## Point defects in crystals that contain silicon: change in volume per atom, distance to the site's neighbours and density of states near the Fermi level

Using VASP and PBEsol, the change in volume per atom, distance to the site's neighbours and density of states near the Fermi level were calculated for 15 point defects in crystals that contain silicon. The results are tabulated below.

```
crystal     crystal structure                      defect  change in volume (%)  mean distance to neighbours (Å)  DOS within 0.4 eV of the Fermi level (states/eV per atom)
NiPdSi2                  Pmm2                     6.25% C                -1.293                             2.53                                                        0.3
NbWSiC                   Pmm2                       25% N                -0.726                             2.19                                                        0.4
VSi3C4                   P3m1   N-doped, cell of 32 atoms                -0.650                             1.92                                                        0.3
Pt2Si                  I4/mmm  Zn-doped, cell of 24 atoms                -0.067                             2.51                                                        0.3
NiSi                     Pmmn  Al-doped, cell of 32 atoms                 0.467                             2.42                                                        0.3
SiC                      Pmm2   B-doped, cell of 48 atoms                 0.563                             1.69                                                        0.1
TiSi                     Cmmm  Ta-doped, cell of 32 atoms                 0.665                             2.75                                                        0.6
ZrTiPd2Si4                 Pm                    6.25% Ge                 0.685                             2.68                                                        0.4
TaSi5C6                  P3m1  Ga-doped, cell of 48 atoms                 0.780                             2.00                                                        0.2
NiPtSi                  P-62m  As-doped, cell of 27 atoms                 0.826                             2.55                                                        0.2
TaIrSi                   Pnma                      25% Ga                 1.339                             2.61                                                        0.4
Si7C                     Amm2   P-doped, cell of 32 atoms                 3.192                             2.40                                                        0.1
Si5Ge4Sn                  R3m                      25% Sb                 5.274                             2.62                                                        0.4
PtSi                     Pnma                      25% Sb                 9.732                             2.81                                                        0.3
TiSi2                    Cmcm                      25% Sb                14.810                             3.05                                                        0.5
```

The largest distance to the site's neighbours in the table belongs to TiSi2 with 25% Sb (3.05 Å), and the smallest to B-doped SiC (1.69 Å). Taken as a whole, the entries with a larger distance to the site's neighbours also show a higher density of states near the Fermi level in most cases. A case that does not fit is the comparison of As-doped NiPtSi (distance to the site's neighbours 2.55 Å, density of states near the Fermi level 0.2 states/eV per atom) with NbWSiC with 25% N (distance to the site's neighbours 2.19 Å, density of states near the Fermi level 0.4 states/eV per atom), where the larger distance to the site's neighbours is accompanied by a lower density of states near the Fermi level. Averaged over the 5 crystals that contain carbon, the distance to the site's neighbours is 2.04 Å. The remaining crystals average 2.65 Å.